Minimum direct gaps of crystals of space group Imm2 that contain arsenic

The values in the following table, the minimum direct gaps of 9 crystals of space group Imm2 that contain arsenic, were obtained from PBE calculations in CP2K 2026.2. The column with the mean atomic mass comes from the formula of each crystal, not from the calculations.

| crystal | mean atomic mass (u) | minimum direct gap (eV) |
|---|---|---|
| In5AsP4 | 77 | 0.161 |
| Al2Ga3Sb2As3 | 73 | 0.279 |
| AlGa2SbAs2 | 73 | 0.161 |
| AlGa2As3 | 65 | 0.606 |
| Ga2InAsP2 | 65 | 0.372 |
| Al5Sb2As2P | 56 | 0.652 |
| Al4GaAs5 | 55 | 1.368 |
| Al2Ga3As3P2 | 55 | 1.174 |
| Al3Ga2As2P3 | 46 | 1.637 |

Crystals with a larger minimum direct gap tend to have a lower mean atomic mass. If we separate the 3 crystals that contain antimony from the rest, their mean minimum direct gap is 0.364 eV, compared with 0.886 eV for the rest.